Calculated minimum direct gap, birefringence and longitudinal speed of sound are given for 11 crystals that contain silicon, using PBEsol as implemented in VASP 6.6.1.

| crystal | minimum direct gap (eV) | birefringence, extraordinary less ordinary index | longitudinal speed of sound (km/s) |
|---|---|---|---|
| Tl2SiF6 (Fm-3m) | 4.77 | 0.0000 | 2.3 |
| CsKSiF6 (F-43m) | 7.15 | 0.0000 | 2.9 |
| Ag2SiF6 (Fm-3m) | 2.53 | 0.0000 | 3.2 |
| SiGe6O8 (F-43m) | 2.45 | 0.0000 | 4.2 |
| SiO2 (P4_12_12) | 5.55 | −0.0040 | 5.5 |
| TiPtSi (half-Heusler) | 1.74 | 0.0000 | 5.6 |
| SiO2 (P3_221) | 5.99 | 0.0098 | 5.7 |
| LaNbSi2O8 (I-4m2) | 2.46 | 0.0856 | 7.5 |
| MgSiO3 (R-3c) | 3.74 | 0.0036 | 7.7 |
| SnSiO4 (I4_1/amd) | 2.24 | 0.0157 | 7.7 |
| MgSiN2 (I-42d) | 3.56 | 0.0775 | 9.9 |

Where the longitudinal speed of sound is higher, the birefringence is usually higher too. This does not hold for SiO2 (P4_12_12) and Tl2SiF6: SiO2 (P4_12_12) has the higher longitudinal speed of sound (5.5 km/s against 2.3 km/s), but its birefringence is lower (-0.0040 against 0.0000). The highest longitudinal speed of sound in the table belongs to MgSiN2 (9.9 km/s), the lowest to Tl2SiF6 (2.3 km/s).